**Results on band gap and elastic constant C11 for crystals of space group R-3m that contain chlorine**

The table below lists the band gap and elastic constant C11 of 6 crystals of space group R-3m that contain chlorine, as calculated with PBEsol in SIESTA. The mean atomic mass listed in the table is not a result of the calculations but follows directly from the chemical formula.

```
crystal,mean atomic mass (u),band gap (eV),C11 (GPa)
Cu2BrCl,60.61,0.570,84.46
Ag2BrCl,82.77,0.813,65.82
Ca2PCl,36.65,1.428,80.09
RbICl2,70.82,1.844,23.44
KICl2,59.22,1.875,23.52
Li4BrCl3,26.75,5.136,64.28
```

In general, the larger the band gap, the lower the elastic constant C11, with some exceptions. This does not hold for Li4BrCl3 and RbICl2. The band gap is 5.136 eV for Li4BrCl3 and 1.844 eV for RbICl2, while the elastic constant C11 is 64.28 GPa and 23.44 GPa, so the elastic constant C11 of Li4BrCl3 is higher. Averaged over the 3 crystals that contain bromine, the elastic constant C11 is 71.52 GPa. For the remaining crystals the mean is 42.35 GPa.